For 14 crystals of space group Cmcm, the mean nearest-neighbour distance and density were calculated with vdW-DF-C09 in SIESTA 5.4.2 and collected in the table below.

```
crystal	mean nearest-neighbour distance (Å)	density (g/cm³)
ZnS	2.416	4.524
Ag2AuBr3	2.711	7.625
CuSe	2.369	6.063
SrRuO3	2.096	6.569
In	3.282	7.154
Ag2AuCl3	2.592	6.786
CrB	1.962	6.357
Si	2.360	2.107
CdS	2.648	5.721
MgCr2O4	1.971	4.957
MgFe2O4	1.962	5.048
MoB	2.084	8.642
SnS	2.637	5.269
WO3	1.823	6.865
```

In these data, the density did not follow the mean nearest-neighbour distance in any recognisable way. The mean nearest-neighbour distance ranged from 1.823 Å for WO3 to 3.282 Å for In.